### Formation energies of crystals of space group C2/m

For 10 crystals of space group C2/m, the table gives the formation energies. These values come from calculations with PBE, carried out in GPAW. The mean atomic mass comes straight from the formula and is not an outcome of the calculations.

| crystal | mean atomic mass (u) | formation energy (eV/atom) |
|---|---|---|
| SiGePb2 | 129 | 0.25 |
| HfV2C3 | 53 | -0.54 |
| Sc3AlIn2N6 | 40 | -0.95 |
| Pt6Si3Ge | 133 | -0.57 |
| NbW2Mo2 | 130 | -0.06 |
| Mg5ZnO6 | 24 | -2.45 |
| Ti6CN5 | 31 | -1.58 |
| TiNb3Se8 | 80 | -0.75 |
| MgZrO3 | 33 | -2.95 |
| Na2MnO3 | 25 | -1.69 |

The formation energy spans from -2.95 eV/atom for MgZrO3 up to 0.25 eV/atom for SiGePb2. The formation energy and the mean atomic mass tend to move together. A higher formation energy usually comes with a higher mean atomic mass, but not in every case.

SiGePb2 does not fit this tendency: its formation energy is higher than that of Pt6Si3Ge (0.25 eV/atom against -0.57 eV/atom), yet its mean atomic mass is lower (129 u against 133 u). Another case runs against the tendency. Na2MnO3 has a higher formation energy than MgZrO3, -1.69 eV/atom compared with -2.95 eV/atom, but its mean atomic mass of 25 u is lower than the 33 u found for MgZrO3. The 3 crystals that contain oxygen have a mean formation energy of -2.36 eV/atom, the others one of -0.60 eV/atom.